Films with (111) faces that contain tin: electron affinity, ionisation energy and band gap

Below are electron affinity, ionisation energy and band gap for 6 films with (111) faces that contain tin, as obtained from calculations with r2SCAN in GPAW 26.7.0.

| crystal | crystal structure | film | electron affinity (eV) | ionisation energy (eV) | band gap (eV) |
|---|---|---|---|---|---|
| Rb2SnCl6(111) | Fm-3m | 11.7 Å | 3.965 | 7.23 | 3.3 |
| Cs2SnCl6(111) | Fm-3m | 18.6 Å | 3.830 | 7.14 | 3.3 |
| Rb2SnBr6(111) | Fm-3m | 12.3 Å | 4.720 | 6.65 | 1.9 |
| Cs2SnBr6(111) | Fm-3m | 6.2 Å | 4.337 | 6.59 | 2.3 |
| Cs2SnI6(111) | Fm-3m | 20.0 Å | 5.295 | 5.91 | 0.6 |
| Sn(111) | diamond | 3.8 Å, H-capped | 4.182 | 5.07 | 0.9 |

Of all entries, Cs2SnI6(111) shows the largest electron affinity (5.295 eV) and Cs2SnCl6(111) the smallest (3.830 eV). Band gap and electron affinity tend to move in opposite directions here. Crystals with a larger band gap mostly show a smaller electron affinity. The tendency does not hold for Rb2SnBr6(111) compared with Sn(111). With band gap values of 1.9 eV and 0.9 eV, their electron affinities are 4.720 eV and 4.182 eV, so the electron affinity of Rb2SnBr6(111) is larger.